The table lists 16 crystals of space group Cc that contain nitrogen with their lattice parameter c, density and band gap. All values were calculated with PBE in VASP.

| crystal | c (Å) | density (g/cm³) | band gap (eV) |
|---|---|---|---|
| Hf3MoN2 | 5.8867 | 12.6 | 0.00 |
| ZrHf3N2 | 6.1750 | 11.6 | 0.00 |
| TiMoN2 | 5.5630 | 7.2 | 0.00 |
| Si2PbN4 | 5.9044 | 6.3 | 0.74 |
| YPd3I2N2 | 5.9249 | 6.2 | 0.00 |
| Ge2SnN4 | 6.1235 | 5.9 | 0.65 |
| Zr2N2O | 5.8967 | 5.8 | 2.06 |
| ScIn2N3 | 6.7114 | 5.6 | 1.25 |
| HfSiN2O | 5.3726 | 5.4 | 3.82 |
| In5AsP3N | 7.0866 | 5.1 | 0.00 |
| Ga3P2N | 6.2958 | 4.6 | 0.90 |
| Si2GeN4 | 5.7215 | 4.2 | 3.22 |
| SiSnN2O | 5.2585 | 4.1 | 2.19 |
| TiSi2N4 | 5.7297 | 3.6 | 1.81 |
| Si5GeN8 | 5.7188 | 3.5 | 4.10 |
| TiGeN2O | 5.2993 | 3.5 | 2.51 |

In most cases, the crystal with the larger band gap has the lower density. Some pairs break this pattern. HfSiN2O and TiSi2N4 form an exception. The band gap of HfSiN2O is 3.82 eV, against 1.81 eV for TiSi2N4. The density of HfSiN2O is 5.4 g/cm³, which is higher than the 3.6 g/cm³ of TiSi2N4.

Si2PbN4 and In5AsP3N form one more exception. With 0.74 eV, Si2PbN4 has a larger band gap than In5AsP3N with 0.00 eV. Even so, Si2PbN4 has a higher density, at 6.3 g/cm³ against 5.1 g/cm³. A mean density of 9.9 g/cm³ holds for the 3 crystals that contain hafnium. The remaining crystals give a mean of 5.0 g/cm³. Measured band gaps are usually larger than those calculated with PBE. Calculations of this kind do not show whether all of these crystals can be made. Some of them exist only on paper.